### Crystals of space group P4/mmm that contain platinum: elastic constant C12 and density

For 9 crystals of space group P4/mmm that contain platinum I have put together the elastic constant C12 and density below. None of these numbers are measured. They come from PBEsol calculations run in VASP 6.6.1.

| crystal | C12 (GPa) | density (g/cm³) |
|---|---|---|
| AuPt | 172 | 20.36 |
| NiPt2W | 267 | 18.71 |
| GaPt5P | 242 | 17.16 |
| InPt5P | 235 | 17.12 |
| AlPt5P | 236 | 16.60 |
| ZnCd2Pt | 119 | 11.70 |
| Fe6CoPt | 99 | 10.38 |
| Al2Pt | 38 | 7.93 |
| K4NiPtH4 | 17 | 3.55 |

- The elastic constant C12 ranges from 17 GPa for K4NiPtH4 up to 267 GPa for NiPt2W.
- The density and the elastic constant C12 mostly move together in this table, with a higher density usually meaning a higher elastic constant C12.
- An example that does not fit is AuPt, whose density of 20.36 g/cm³ is higher than the 17.16 g/cm³ of GaPt5P, while its elastic constant C12, at 172 GPa, is lower than the 242 GPa of GaPt5P.
- If you separate out the 3 crystals that contain phosphorus, their mean elastic constant C12 is 238 GPa, compared with 119 GPa for the rest.
- Look at AlPt5P 236 GPa, GaPt5P 242 GPa, InPt5P 235 GPa, where just one element goes down the periodic table within its group. The elastic constant C12 does not move in one direction along the series.